Calculated maximum gap near the Fermi level, distance to the site's neighbours and change in volume per atom are given here for 7 point defects in crystals that contain nitrogen. The method is HSE06, and the program is the unnamed code.

\begin{tabular}{lrrrrr}
\hline
crystal & crystal structure & defect & max. gap near the Fermi level (eV) & mean distance to neighbours (Å) & change in volume (\%) \\
\hline
ZnGeN2 & Pna2\_1 & Si-doped, cell of 32 atoms & 1.29 & 2.266 & 4.597 \\
Hf3N4 & I-43d & Au-doped, cell of 28 atoms & 0.44 & 2.415 & 1.619 \\
GaN & wurtzite & 12.5\% Au & 1.23 & 2.144 & 3.538 \\
AlN & wurtzite & Sb-doped, cell of 72 atoms & 3.14 & 2.225 & 1.622 \\
YN & rock salt & As-doped, cell of 54 atoms & 0.81 & 2.632 & 2.431 \\
Mg2PN3 & Cmc2\_1 & 8.33\% As & 4.96 & 1.773 & 0.966 \\
Zn3N2 & Ia-3 & P-doped, cell of 40 atoms & 0.83 & 2.374 & 3.462 \\
\hline
\end{tabular}

Of the crystals in the table, Mg2PN3 with 8.33% As has the largest maximum gap near the Fermi level, at 4.96 eV. The smallest maximum gap near the Fermi level belongs to Au-doped Hf3N4, at 0.44 eV. The table shows a tendency. As the distance to the site's neighbours grows, the maximum gap near the Fermi level mostly falls. Compare Si-doped ZnGeN2 with GaN with 12.5% Au. The distance to the site's neighbours of Si-doped ZnGeN2 is larger: 2.266 Å against 2.144 Å. The maximum gap near the Fermi level of Si-doped ZnGeN2 is larger: 1.29 eV against 1.23 eV.